### Films that contain indium compared by electron affinity and band gap

This brief covers 7 films that contain indium. For each, it gives electron affinity and band gap. The values come from r2SCAN+D4 calculations run in the unnamed code. Before these calculations, each structure was relaxed with PBEsol.

```
crystal,crystal structure,film,electron affinity (eV),band gap (eV)
In2PN(110),Pmc2_1,10.0 Å,4.5,0.94
In2AsP(11-20),R3m,6.3 Å,4.5,0.74
GaInSb2(11-20),R3m,4.5 Å,3.7,1.27
GaIn2Sb2As(010),Imm2,13.3 Å,4.3,0.28
InF3(11-20),R-3c,13.5 Å,6.4,3.63
AlIn4Sb2P3(010),R3m,6.4 Å,4.6,0.62
GaIn3N4(11-20),R3m,8.6 Å,4.7,0.69
```

Knowing the electron affinity of a crystal here says little about its band gap. At the top of the electron affinity range is InF3(11-20), with 6.4 eV. At the bottom is GaInSb2(11-20), with 3.7 eV. A mean electron affinity of 4.2 eV holds for the 3 crystals that contain antimony. The remaining ones average 5.0 eV.